## Calculated maximum shift of a host atom and outward shift of the neighbours of point defects in crystals that contain silicon

Calculations with Tersoff in LAMMPS 22 Jul 2025 were carried out for 16 point defects in crystals that contain silicon, and the resulting maximum shift of a host atom and outward shift of the neighbours are collected below.

```
crystal  crystal structure                                                                                        defect  max. shift of a host atom (Å)  mean outward shift of neighbours (Å)
SiC                 P6_3mc   C-on-Si antisite (site 2 of 2), −0.75% biaxial strain in the (0001) plane, cell of 32 atoms                            0.2                                −0.191
SiGe                 P-3m1  Ge-on-Si antisite (next to 4 Si), −1.2% biaxial strain in the (0001) plane, cell of 32 atoms                            0.0                                 0.032
Si7Ge3                Imm2                                             Ge-on-Si antisite (site 4 of 4), cell of 30 atoms                            0.0                                 0.033
Si3Ge2                 R3m                                                    Ge vacancy (site 4 of 4), cell of 29 atoms                            2.6                                −0.661
Si7Ge                  R3m                                                    Si vacancy (site 1 of 7), cell of 31 atoms                            0.2                                 0.121
Si3C                 P-4m2                          C vacancy, +1.2% biaxial strain in the (001) plane, cell of 31 atoms                            0.3                                −0.037
Si2Ge                 Imm2                                                                  Ge vacancy, cell of 29 atoms                            0.6                                −0.143
SiO2                    C2                                                     O vacancy (site 2 of 5), cell of 35 atoms                            0.3                                −0.301
Si5Ge                 P2/m                                                           Si-on-Ge antisite, cell of 24 atoms                            0.0                                −0.031
Si4Ge                  R3m                                                    Si vacancy (site 1 of 8), cell of 39 atoms                            0.2                                 0.180
Si7Ge5                  Cm                                                    Si vacancy (site 7 of 7), cell of 23 atoms                            0.8                                 0.182
Si5Ge7                P3m1                                                    Ge vacancy (site 2 of 7), cell of 47 atoms                            0.2                                 0.140
SiGe3                 C2/m                                   Si-on-Ge antisite (next to 2 Ge and 2 Si), cell of 32 atoms                            0.0                                −0.034
SiGe2                 C2/m                  Ge-on-Si antisite, +0.5% biaxial strain in the (001) plane, cell of 36 atoms                            0.0                                 0.033
SiGe11                  Cm                                            Si-on-Ge antisite (site 3 of 11), cell of 36 atoms                            0.0                                −0.032
SiGe7                  R3m           Ge vacancy (site 2 of 3), +1.6% biaxial strain in the (111) plane, cell of 31 atoms                            0.3                                 0.188
```

For the crystals listed, the outward shift of the neighbours shows no clear dependence on the maximum shift of a host atom.